Lattice parameter a and phonon-limited electron mobility at 300 K of crystals of space group R3m that contain nitrogen

I ran 17 crystals of space group R3m that contain nitrogen through Quantum ESPRESSO at the PBEsol level. The table gives their lattice parameter a and phonon-limited electron mobility at 300 K. The mobility also draws on other calculations: HSE06 bands from VASP, and GGA electron–phonon couplings from Quantum ESPRESSO.

| crystal | a (Å) | electron mobility at 300 K (cm²/(V s)) |
|---|---|---|
| GaInN2 | 3.3520 | 2590.74 |
| GaAlN2 | 3.1404 | 1297.06 |
| InAlN2 | 3.2980 | 1195.34 |
| ScGaIn2N4 | 3.1927 | 1054.59 |
| MgGeN2 | 3.1998 | 888.29 |
| ScGaN2 | 3.3031 | 813.90 |
| Al2GaInN4 | 3.2163 | 807.53 |
| ZnSiN2 | 3.0556 | 781.94 |
| ScInN2 | 3.4869 | 761.91 |
| AlBAsN | 3.2509 | 391.94 |
| YScAl2N4 | 3.0991 | 311.24 |
| Sc2AlGaN4 | 3.0575 | 279.94 |
| Sc2AlInN4 | 3.1293 | 226.79 |
| YScIn2N4 | 3.3092 | 197.36 |
| ScAl2InN4 | 3.0558 | 150.13 |
| ScAlN2 | 3.2489 | 33.95 |
| YScN2 | 3.5608 | 24.05 |

For phonon-limited electron mobility at 300 K, GaInN2 is at the top with 2590.74 cm²/(V s). YScN2 is at the bottom with 24.05 cm²/(V s). I looked for a relation between lattice parameter a and phonon-limited electron mobility at 300 K. In this table there isn't a clear one.